The work function and density of states near the Fermi level of 14 films that contain palladium are given below. These values come from calculations with PBE in VASP. All crystal structures had been optimized with PBEsol before the calculations.

```
crystal          crystal structure                     film  work function (eV)  DOS within 0.2 eV of the Fermi level (states/eV per atom)
PdSb2(001)                    Pa-3                   12.9 Å                4.43                                                       0.31
PdSi(010)                     Pnma                   13.8 Å                4.65                                                       0.34
AuPd2P(010)                      –   7 Å, Au at the surface                4.97                                                       0.38
PdPtSiGe(010)               P2_1/m                    3.6 Å                4.70                                                       0.64
Fe2Ni3PdB3(010)                  –   8 Å, Pd at the surface                4.43                                                       0.68
Fe2CoPd(110)                P4/mmm                    5.7 Å                4.74                                                       0.69
InPd3(100)                  I4/mmm                    6.1 Å                4.65                                                       0.74
Hf2Pd(110)                  I4/mmm                   11.5 Å                3.87                                                       0.78
Fe3Co5Pd2(110)                   –  10 Å, Pd at the surface                4.96                                                       0.86
NbPd3(100)                  I4/mmm                    3.9 Å                4.83                                                       1.18
Zr2ZnPd(110)                     –  10 Å, Pd at the surface                4.20                                                       1.23
CoAu3Pd(100)                     –   8 Å, Co at the surface                4.62                                                       1.34
NiPd(11-20)                   R-3m                    5.3 Å                4.69                                                       1.68
PdPt(101)                   P4/mmm                   11.2 Å                5.45                                                       1.94
```

The largest work function in the table belongs to PdPt(101), at 5.45 eV. The smallest belongs to Hf2Pd(110), at 3.87 eV. Does the density of states near the Fermi level follow the work function? For these crystals, no clear pattern emerges. Compare InPd3(100) and NiPd(11-20). Their work functions are nearly equal, 4.65 eV and 4.69 eV. Their densities of states near the Fermi level differ clearly, 0.74 states/eV per atom against 1.68 states/eV per atom.